## Band gaps of crystals that contain oxygen

The table lists band gaps for 14 crystals that contain oxygen, calculated with PBEsol+D3(BJ) in GPAW 26.7.0. Geometries come from an earlier relaxation with HSE06. Unlike the other columns, the mean atomic mass is fixed by the formula alone. PBEsol+D3(BJ) tends to give band gaps below the measured values. Whether each of these crystals can actually be made is not settled by such calculations, and some are purely hypothetical.

```
crystal        structure  band gap (eV)  mean atomic mass (u)
CaCu2O2         I4_1/amd           1.46                    40
Mg2GeSnO6           C2/m           2.48                    34
GaSiO3             P-31m           3.84                    29
ZnO             wurtzite           0.67                    41
Na4InBH8Cl2O8      P-4m2           3.50                    18
Na2InH4ClO4       P4/nmm           3.42                    22
Si2N2O            Cmc2_1           5.03                    20
LaCuO2              R-3m           2.48                    59
GeO2            P4_12_12           3.60                    35
SrPb3O4             I4mm           1.90                    97
SnPb3O4             I4mm           1.24                   101
In2O3               R-3c           1.15                    56
SrCu2O2         I4_1/amd           1.79                    49
Na2BH4ClO4        P4/nmm           4.60                    13
```

Si2N2O has the largest band gap in the table (5.03 eV), and ZnO has the smallest band gap (0.67 eV). Crystals with a larger band gap tend to have a lower mean atomic mass. An exception: SrPb3O4 has a larger band gap than ZnO (1.90 eV against 0.67 eV), yet its mean atomic mass is higher (97 u against 41 u). If the table is split, the 3 crystals that contain chlorine come to a mean band gap of 3.84 eV, the rest to 2.33 eV.